For each of 15 point defects in crystals that contain cobalt, the table gives change in volume per atom and distance to the site's neighbours. These are PET-MAD-S 1.6 results obtained with UPET.

\begin{tabular}{lrrrr}
\hline
crystal & crystal structure & defect & change in volume (\%) & mean distance to neighbours (Å) \\
\hline
Zr4Co7Ge6 & Im-3m & 12.5\% Hf & -0.234 & 2.78 \\
Nb2Co3Ru3 & P-4m2 & 8.33\% Au & 0.686 & 2.72 \\
TaCo2Ir & P4/mmm & Au-doped, cell of 32 atoms & 0.478 & 2.66 \\
TiCoNiSi6 & P3m1 & Cu-doped, cell of 36 atoms & 0.357 & 2.56 \\
Ti4Co7Ge6 & Im-3m & 16.7\% Sb & 3.482 & 2.50 \\
TiCoSi & P-62m & 11.1\% Ge & 0.787 & 2.49 \\
Al4CoNiRu2 & R-3m & Mn-doped, cell of 32 atoms & -0.614 & 2.48 \\
AlCo & CsCl type & Zn-doped, cell of 32 atoms & 0.031 & 2.46 \\
MnCo2 & CdI2 type & Ni-doped, cell of 27 atoms & -0.162 & 2.44 \\
Al4CoRu & R-3m & 25\% Ge & -0.140 & 2.43 \\
CoPdSi4 & P4/mmm & 12.5\% Cu & 1.072 & 2.39 \\
CoNi3Si8 & Pm-3m & 12.5\% Al & 1.804 & 2.37 \\
Co2NiSi6 & P-3m1 & 4.17\% As & 0.751 & 2.33 \\
ZrCo2Si2 & I4/mmm & Al-doped, cell of 25 atoms & 0.935 & 2.31 \\
CoPdO2 & R-3m & 14.3\% Cu & -0.779 & 1.90 \\
\hline
\end{tabular}

Of the crystals listed, Zr4Co7Ge6 with 12.5% Hf has the largest distance to the site's neighbours and CoPdO2 with 14.3% Cu the smallest. Distance to the site's neighbours and change in volume per atom show no clear relation in this table. For Ti4Co7Ge6 with 16.7% Sb and Mn-doped Al4CoNiRu2, distance to the site's neighbours is almost the same (2.50 Å, 2.48 Å), while change in volume per atom is clearly not (3.482 %, -0.614 %).